**Films that contain iron: density of states near the Fermi level, work function and net spin moment per atom**

A table of 10 films that contain iron is given below, with the density of states near the Fermi level, work function and net spin moment per atom of each. These quantities were computed with PBEsol, and GPAW was used for the calculations. The structures were not relaxed in these calculations. They had already been relaxed with PBE.

| crystal | crystal structure | film | DOS within 0.2 eV of the Fermi level (states/eV per atom) | work function (eV) | net moment per atom (μB) |
|---|---|---|---|---|---|
| LiCdFe2As2(100) | – | 8 Å, Cd at the surface | 0.69 | 4.465 | 0.631 |
| FeB(001) | Pnma | 8.0 Å | 0.68 | 4.653 | 0.854 |
| FeRh(110) | CsCl type | 10.6 Å | 0.87 | 4.886 | 2.119 |
| Fe3Co2(0001) | – | 8 Å, Co at the surface | 0.91 | 3.683 | 2.293 |
| MgFeB4(11-20) | P6/mmm | 9.0 Å | 0.46 | 4.316 | 0.203 |
| LiFeAs(100) | – | 8 Å, Li at the surface | 0.69 | 4.175 | 0.531 |
| Fe3Co(010) | Cmmm | 6.0 Å | 0.93 | 4.128 | 2.453 |
| YFeAsS(100) | P4/nmm | 8.9 Å | 0.53 | 4.649 | 0.495 |
| Hf2Fe3Co5(110) | – | 10 Å, Hf at the surface | 0.64 | 3.790 | 1.347 |
| FeAu4(311) | – | 12 Å, Fe at the surface | 0.81 | 4.436 | 0.668 |

The density of states near the Fermi level ranges from 0.46 states/eV per atom for MgFeB4(11-20) to 0.93 states/eV per atom for Fe3Co(010). In general, the density of states near the Fermi level tends to be higher where the net spin moment per atom is larger. This is a tendency, not a strict rule. An exception to this tendency is formed by Hf2Fe3Co5(110) and LiCdFe2As2(100). The net spin moment per atom of Hf2Fe3Co5(110) is larger (1.347 μB against 0.631 μB), yet its density of states near the Fermi level (0.64 states/eV per atom) is lower than that of LiCdFe2As2(100) (0.69 states/eV per atom). For the 3 crystals that contain cobalt, the density of states near the Fermi level averages 0.83 states/eV per atom. The remaining crystals average 0.68 states/eV per atom.